Below are work function and net spin moment per atom of 15 films with (001) faces. None of the values is measured. They were computed in VASP with r2SCAN. All crystal structures come from an earlier relaxation with PBEsol.

```
crystal       crystal structure    film  work function (eV)  net moment per atom (μB)
AlCo(001)                 P2_13   9.1 Å               4.540                       0.4
CoRh(001)                  C2/m   4.3 Å               4.718                       1.7
MnS2(001)                  Pa-3  10.9 Å               4.639                       0.7
MnCu2Sn(001)               Cmcm   4.3 Å               4.437                       1.1
CrF2(001)                P2_1/c   9.4 Å               4.313                       1.3
MnAu2(001)               I4/mmm  17.4 Å               4.729                       1.5
Fe2Co(001)                 Fmmm  17.8 Å               4.983                       2.4
CoNi4(001)                 C2/m  10.5 Å               4.570                       1.0
MnSi(001)                 P2_13   4.5 Å               4.389                       1.3
CoCu2(001)               I4/mmm  11.0 Å               4.484                       0.6
NiCu(001)                  C2/m   4.2 Å               4.529                       0.3
VO2(001)               P4_2/mnm   7.0 Å               5.062                       0.2
CoPd(001)                  C2/m  13.1 Å               4.493                       1.2
CrSb2(001)                 Pnnm   4.7 Å               4.186                       1.1
Ti2CrN3(001)               Immm   4.4 Å               3.381                       0.4
```

No crystal here exceeds Fe2Co(001) in net spin moment per atom, at 2.4 μB. None falls below VO2(001), at 0.2 μB. The net spin moment per atom and the work function show no clear relation in this table.